**Sheets that contain bromine: mean nearest-neighbour distance, electron affinity, band gap and layer spacing**

This table gives mean nearest-neighbour distance, electron affinity, band gap and layer spacing for 7 sheets that contain bromine. They were computed in CP2K at the LDA level.

| crystal | form | mean nearest-neighbour distance (Å) | electron affinity (eV) | band gap (eV) | layer spacing (Å) |
|---|---|---|---|---|---|
| ZrBrN | 3 layers | 2.3183 | 4.99 | 1.73 | 8.483 |
| CrBrO | 2 layers | 2.1047 | 4.93 | 0.27 | 8.082 |
| CrSBr | 2 layers | 2.3814 | 5.51 | 0.20 | 7.861 |
| CrGaS2Br2 | 2 layers | 2.4132 | 5.61 | 0.26 | 7.844 |
| CdBr2 | turned 180°, Br over Br | 2.7573 | 4.35 | 3.06 | 6.829 |
| CrBr3 | 2 layers | 2.4623 | 4.91 | 1.30 | 5.925 |
| ZnCdBr2Cl2 | 2 layers | 2.5207 | 4.15 | 3.20 | 5.908 |

CrGaS2Br2 has the largest electron affinity, 5.61 eV, while ZnCdBr2Cl2 has the smallest, 4.15 eV. A larger electron affinity is, as a rule, accompanied by a smaller band gap. The tendency does not hold for ZrBrN and CrBrO. Although the electron affinity of ZrBrN, 4.99 eV, is larger than that of CrBrO, 4.93 eV, its band gap of 1.73 eV is larger than the 0.27 eV of CrBrO.